# Calculated band gaps for crystals that contain oxygen

Calculations with TPSS in VASP gave the band gaps of 9 crystals that contain oxygen shown in the table. The calculations use structures previously relaxed with PBE+D3(BJ). Unlike the other columns, mean atomic mass does not come from the calculations but from the formula.

```
crystal             mean atomic mass (u)  band gap (eV)
CdMoTeO6 (P-42_1m)                    48          3.159
MgSn3O4 (P4mm)                        56          0.983
GdBrO (P4/nmm)                        84          3.351
CrTeO6 (Pm)                           34          0.990
CrMoO6 (Pm)                           30          2.010
CrWO6 (Pm)                            41          1.896
CuO (P6_3/mmc)                        40          0.000
SnO (P4/nmm)                          67          0.000
NbVO4 (P-6m2)                         35          0.000
```

Mean atomic mass and band gap show no clear relation in this table.